Project table of crystals of space group P3m1 with density of states near the Fermi level and maximum atomic spin moment

Below are calculated density of states near the Fermi level and maximum atomic spin moment for 6 crystals of space group P3m1. The method throughout is LDA, and the code is PySCF 2.15.1. Before these calculations, all structures had been relaxed with PBE+D3(BJ). Keep in mind that the mean atomic mass is fixed by the formula and is not an output of the calculations.

```json
[
  {"crystal": "Re2TeSeS2", "mean atomic mass (u)": 107.19, "DOS within 0.2 eV of the Fermi level (states/eV per atom)": 0.8, "max. spin moment of an atom (μB)": 0.01},
  {"crystal": "Re2TeSe3", "mean atomic mass (u)": 122.82, "DOS within 0.2 eV of the Fermi level (states/eV per atom)": 0.8, "max. spin moment of an atom (μB)": 0.00},
  {"crystal": "Re2TeSe2S", "mean atomic mass (u)": 115.00, "DOS within 0.2 eV of the Fermi level (states/eV per atom)": 0.8, "max. spin moment of an atom (μB)": 0.00},
  {"crystal": "VSeS", "mean atomic mass (u)": 53.99, "DOS within 0.2 eV of the Fermi level (states/eV per atom)": 0.8, "max. spin moment of an atom (μB)": 0.02},
  {"crystal": "VSn2Te3Se3", "mean atomic mass (u)": 100.90, "DOS within 0.2 eV of the Fermi level (states/eV per atom)": 0.6, "max. spin moment of an atom (μB)": 1.77},
  {"crystal": "YMoSe3", "mean atomic mass (u)": 84.35, "DOS within 0.2 eV of the Fermi level (states/eV per atom)": 0.6, "max. spin moment of an atom (μB)": 0.93}
]
```

For the 3 entries that contain rhenium, the mean maximum atomic spin moment comes to 0.00 μB. For all other entries it is 0.91 μB. There is a rough trend in the table: a higher density of states near the Fermi level mostly comes with a smaller maximum atomic spin moment. A calculation like this cannot show whether each crystal can be made, and a few of them are known only on paper.